The following table brings together 7 crystals that contain gallium, with Debye temperature, shear modulus and Poisson's ratio for each, as calculated with PET-OMat-S in the program UPET 0.3.1.

```
crystal	elastic Debye temperature (K)	shear modulus (GPa)	Poisson's ratio
Ga2Ni9Ge (P-3m1)	437.25	78	0.3121
Ga12W (Im-3)	232.06	24	0.2942
GaCdCuS3 (Cm)	291.94	26	0.3184
GaBSbAs (R3m)	354.29	48	0.2331
Al2GaTe3 (C2/m)	239.57	25	0.2695
Al2Ga3SbAs3P (Cm)	333.86	38	0.2413
AlGa2AuP4 (Pm)	287.60	27	0.3423
```

Broadly speaking, a higher Debye temperature goes hand in hand with a higher shear modulus in this table. GaCdCuS3 and AlGa2AuP4 go against the tendency: GaCdCuS3 has the higher Debye temperature of the two (291.94 K against 287.60 K), while its shear modulus is lower (26 GPa against 27 GPa). At one end of the range stands Ga2Ni9Ge, whose shear modulus of 78 GPa is the highest here. At the other end is Ga12W, with 24 GPa.